Each row holds one of 9 crystals of space group Pmma that contain cobalt. The columns give the net spin moment per atom, volume per atom and lattice parameter c, calculated with PBE+U in VASP 6.6.1.

| crystal | net moment per atom (μB) | volume per atom (Å³) | c (Å) |
|---|---|---|---|
| GdCoSn4 | 1.23 | 24.26 | 7.39 |
| GdAl4Co | 1.19 | 17.27 | 6.78 |
| GdAl3GaCo | 1.19 | 17.22 | 6.78 |
| EuZn4Co | 1.18 | 18.23 | 7.11 |
| RbTa2CoO7 | 0.18 | 16.30 | 5.52 |
| RbIn2CoF10 | 0.00 | 14.92 | 6.71 |
| RbScCo2F10 | 0.00 | 13.52 | 6.65 |
| EuAl4Co | 0.00 | 18.32 | 7.08 |
| EuMgAl3Co | 0.00 | 19.32 | 7.29 |

Among these crystals, the lattice parameter c is largest for GdCoSn4 (7.39 Å). It is smallest for RbTa2CoO7 (5.52 Å). The lattice parameter c and the volume per atom tend to rise together. Where the lattice parameter c is larger, the volume per atom is mostly larger too. EuZn4Co and EuAl4Co form an exception. The lattice parameter c of EuZn4Co is 7.11 Å, against 7.08 Å for EuAl4Co. The volume per atom of EuZn4Co is 18.23 Å³, which is smaller than the 18.32 Å³ of EuAl4Co. The 3 crystals that contain rubidium have a mean lattice parameter c of 6.29 Å. The other crystals have a mean of 7.07 Å.